We calculate density, band gap and volume per atom for 7 crystals that contain lutetium with PBE, running VASP, and list the results below. The column of mean atomic mass comes from the chemical formula alone. PBE usually gives band gaps smaller than those measured.

```
crystal    structure  density (g/cm³)  mean atomic mass (u)  band gap (eV)  volume per atom (Å³)
LuY3O6            Cm             6.62                    54          4.234                  13.5
Lu2Y2SO5          C2             6.58                    64          3.545                  16.1
LuScO3          P2/m             7.40                    54          3.688                  12.0
LuScAl2O6     P4/mmm             6.26                    37          1.806                   9.8
LuScS2        P4/mmm             6.27                    71          0.000                  18.8
Lu2ScIn9       P-3m1             8.17                   119          0.000                  24.2
LuYAl2O6          Pm             5.86                    41          3.757                  11.7
```

Among these crystals, Lu2ScIn9 shows the largest volume per atom (24.2 Å³), while LuScAl2O6 shows the smallest (9.8 Å³). The table shows the mean atomic mass mostly following the volume per atom: larger volume per atom, higher mean atomic mass.